This table holds calculated formation energy, maximum zone-centre phonon frequency without LO shift, volume per atom and effective electron mass for 8 crystals that contain fluorine. The method was PBE+D3(BJ), run in the unnamed code.

```json
[
  {"crystal": "ZnHgH3F (Amm2)", "formation energy (eV/atom)": -0.2070, "max. phonon at Γ, no LO shift (cm⁻¹)": 1872.1, "volume per atom (Å³)": 12.4, "electron mass (mₑ)": 0.3},
  {"crystal": "ZnSnF6 (Pm)", "formation energy (eV/atom)": -2.2723, "max. phonon at Γ, no LO shift (cm⁻¹)": 580.8, "volume per atom (Å³)": 13.3, "electron mass (mₑ)": 0.5},
  {"crystal": "CdHgH3F (Amm2)", "formation energy (eV/atom)": -0.1813, "max. phonon at Γ, no LO shift (cm⁻¹)": 1889.1, "volume per atom (Å³)": 14.1, "electron mass (mₑ)": 0.3},
  {"crystal": "AlAuF4 (Cmmm)", "formation energy (eV/atom)": -2.3011, "max. phonon at Γ, no LO shift (cm⁻¹)": 614.9, "volume per atom (Å³)": 14.4, "electron mass (mₑ)": 0.8},
  {"crystal": "BiSbN2F2 (C2/c)", "formation energy (eV/atom)": -0.7153, "max. phonon at Γ, no LO shift (cm⁻¹)": 659.4, "volume per atom (Å³)": 14.9, "electron mass (mₑ)": 0.9},
  {"crystal": "GaAuF4 (Cmmm)", "formation energy (eV/atom)": -1.7136, "max. phonon at Γ, no LO shift (cm⁻¹)": 510.0, "volume per atom (Å³)": 15.3, "electron mass (mₑ)": 0.6},
  {"crystal": "Au2BrF (I4_1md)", "formation energy (eV/atom)": -0.3329, "max. phonon at Γ, no LO shift (cm⁻¹)": 381.0, "volume per atom (Å³)": 22.2, "electron mass (mₑ)": 0.9},
  {"crystal": "LiYI2F2 (R3m)", "formation energy (eV/atom)": -2.5042, "max. phonon at Γ, no LO shift (cm⁻¹)": 557.5, "volume per atom (Å³)": 25.1, "electron mass (mₑ)": 2.8}
]
```

Crystals with a larger effective electron mass mostly have a larger volume per atom as well. ZnSnF6 and CdHgH3F break the tendency. With 0.5 mₑ, the effective electron mass of ZnSnF6 is larger than the 0.3 mₑ of CdHgH3F. Its volume per atom, 13.3 Å³, is smaller than the 14.1 Å³ of CdHgH3F.